### Calculated maximum shift of a host atom, defect formation energy and outward shift of the neighbours of point defects in crystals that contain molybdenum

We look at the maximum shift of a host atom, defect formation energy and outward shift of the neighbours of 9 point defects in crystals that contain molybdenum. The numbers are calculated, not measured. The method is MACE-MPA-0+D3(BJ), and the program is MACE.

| crystal | crystal structure | defect | max. shift of a host atom (Å) | defect formation energy (eV) | mean outward shift of neighbours (Å) |
|---|---|---|---|---|---|
| W3MoSe8 | P-6m2 | Se vacancy (site 1 of 4), cell of 35 atoms | 0.1 | 3.069 | 0.05 |
| Mo2SeS3 | P-3m1 | S vacancy (site 3 of 3), cell of 35 atoms | 0.2 | 3.003 | 0.01 |
| W2Mo2TeSe7 | P3m1 | W-on-Mo antisite (next to 3 Se and 3 Te), cell of 36 atoms | 0.0 | 0.445 | 0.00 |
| WMo3Se8 | Pmm2 | Se vacancy (site 3 of 4), cell of 23 atoms | 0.0 | 2.939 | 0.00 |
| WMoTe2S2 | P3m1 | Mo vacancy (next to 6 S), cell of 35 atoms | 0.3 | 4.568 | -0.01 |
| Mo4Te2Se5S | Pm | Se-on-Te antisite (site 2 of 2), cell of 24 atoms | 0.0 | -0.776 | -0.02 |
| WMo3Te2Se3S3 | Pm | S-on-Se antisite (site 3 of 3), cell of 24 atoms | 0.0 | -0.370 | -0.04 |
| WMoSe3S | P3m1 | Se-on-S antisite, cell of 24 atoms | 0.1 | 0.465 | -0.06 |
| MoSe2 | P6_3/mmc | Mo vacancy, cell of 23 atoms | 0.1 | 3.911 | -0.13 |

A higher defect formation energy usually means a larger maximum shift of a host atom in this table. The link is a tendency, not an exact one. One exception is the Mo vacancy in MoSe2 against the S vacancy in Mo2SeS3. The Mo vacancy in MoSe2 has the higher defect formation energy (3.911 eV against 3.003 eV). Yet its maximum shift of a host atom is smaller: 0.1 Å against 0.2 Å.

Two conventions apply. The defects are neutral. Their energies refer to exchange of atoms with the pure elements.